To get a feel for how such data can be read, we start from a table of 15 crystals that contain molybdenum. Their mean nearest-neighbour distance and density were calculated with MACE-MPA-0 in MACE 0.3.16. A calculation of this kind does not reveal whether each crystal can be made in practice, and some of the crystals here exist only on paper.

```
crystal             mean nearest-neighbour distance (Å)  density (g/cm³)
HfW2Mo3C6 (P3m1)                                  2.190             11.7
FeMo (CsCl type)                                  2.593              9.4
Mo4N3 (I4/mmm)                                    2.144              9.0
HfMoC2 (R3m)                                      2.018              8.7
Mn3MoGe4 (R3)                                     2.454              8.1
MoSiGe (Cmcm)                                     2.625              7.5
IrMo3O8 (P2/m)                                    2.010              7.1
Zr3MoC4 (C2/m)                                    2.272              7.0
CeMo2Si2C (P4/mmm)                                2.305              6.9
VCo2MoSi2 (P-4m2)                                 2.391              6.3
Ti3MoN2 (Imm2)                                    2.048              5.9
Ti3Al4Mo3 (Amm2)                                  2.535              5.6
Li2HfMoO6 (C2)                                    1.988              5.0
Li2MoSnO6 (R3)                                    1.966              5.0
RbIn2MoF6 (Fm-3m)                                 2.400              4.2
```

Of all the crystals listed, HfW2Mo3C6 has the highest density (11.7 g/cm³) and RbIn2MoF6 the lowest (4.2 g/cm³). The density and the mean nearest-neighbour distance do not seem to follow each other in any clear way for the crystals listed. It can also help to split the table into groups. The 4 crystals that contain carbon have a mean density of 8.6 g/cm³, while the rest have a mean of 6.6 g/cm³.